Calculations with r2SCAN in GPAW were carried out for 10 crystals that contain magnesium, and the resulting density, effective hole mass and volume per atom are collected below.

```
crystal            density (g/cm³)  hole mass (mₑ)  volume per atom (Å³)
MgCdTeSe (Pmm2)              4.632             0.4                30.767
SrMgTe2 (P4/mmm)             4.646             0.3                32.805
MgSe (rock salt)             4.184             0.4                20.495
MgHCl (P6_3/mmc)             1.711             0.9                19.655
SrMgO2 (P4/mmm)              4.256             1.1                14.037
MgCdHgS3 (P3m1)              4.848             0.4                24.749
MgPbS2 (P3m1)                4.354             0.7                28.189
Mg2Hg2SeS3 (P3m1)            5.112             0.3                25.375
MgHf2ZnO6 (R3)               7.854             1.6                11.473
MgTiO3 (Cm)                  4.037             1.7                 9.885
```

Crystals with a larger effective hole mass tend to have a smaller volume per atom, though not without exceptions. The tendency does not hold for MgCdTeSe compared with Mg2Hg2SeS3. With effective hole mass values of 0.4 mₑ and 0.3 mₑ, their volumes per atom are 30.767 Å³ and 25.375 Å³, so the volume per atom of MgCdTeSe is larger. If the table is divided, the 3 crystals that contain oxygen give a mean effective hole mass of 1.5 mₑ, and the others give 0.5 mₑ.